**A comparison of elastic constant C11 and volume per atom across crystals of space group P3m1**

Here we consider 15 crystals of space group P3m1 and report their elastic constant C11 and volume per atom, which were calculated at the SevenNet-0 level with SevenNet. The mean atomic mass simply reflects the formula of each crystal and is not a calculated result.

| crystal | C11 (GPa) | volume per atom (Å³) | mean atomic mass (u) |
|---|---|---|---|
| MnCdTe2 | 45 | 34.23 | 105.6 |
| AlInSbAs | 68 | 29.91 | 84.6 |
| Mg3TeSeS | 74 | 27.90 | 51.9 |
| AlGaSbP | 87 | 24.60 | 62.4 |
| Al2Cu2Au3Sn2 | 99 | 18.84 | 112.2 |
| Co3Pt2Si3Ge2 | 87 | 15.29 | 79.6 |
| Al2CuPt | 142 | 15.06 | 78.1 |
| Ga3CoCu | 141 | 14.47 | 66.3 |
| Al3CoCu | 171 | 14.16 | 40.7 |
| CoNiPtSi6 | 182 | 14.05 | 53.5 |
| Zn3GeO4 | 127 | 13.31 | 41.6 |
| MgZn4CdO6 | 174 | 13.09 | 41.2 |
| Si3Sn2C5 | 326 | 12.83 | 38.2 |
| LiGa2AgO4 | 136 | 12.71 | 39.8 |
| TaSiC2 | 319 | 12.20 | 58.3 |

The highest elastic constant C11 in the table belongs to Si3Sn2C5 (326 GPa), and the lowest to MnCdTe2 (45 GPa). On the whole, the volume per atom is smaller where the elastic constant C11 is higher, although the trend is not strict. Not every pair follows this pattern. Although CoNiPtSi6 has a higher elastic constant C11 than LiGa2AgO4, 182 GPa versus 136 GPa, its volume per atom of 14.05 Å³ is larger than that of LiGa2AgO4, which is 12.71 Å³. Likewise, Al2CuPt has a higher elastic constant C11 than Zn3GeO4 (142 GPa and 127 GPa, respectively), but the volume per atom of Al2CuPt is larger: 15.06 Å³, compared with 13.31 Å³ for Zn3GeO4. If we separate the 4 crystals that contain silicon from the rest, their mean elastic constant C11 is 228 GPa, against 115 GPa for the others. The calculations leave open whether all of these crystals can be made. Several exist, so far, only on paper.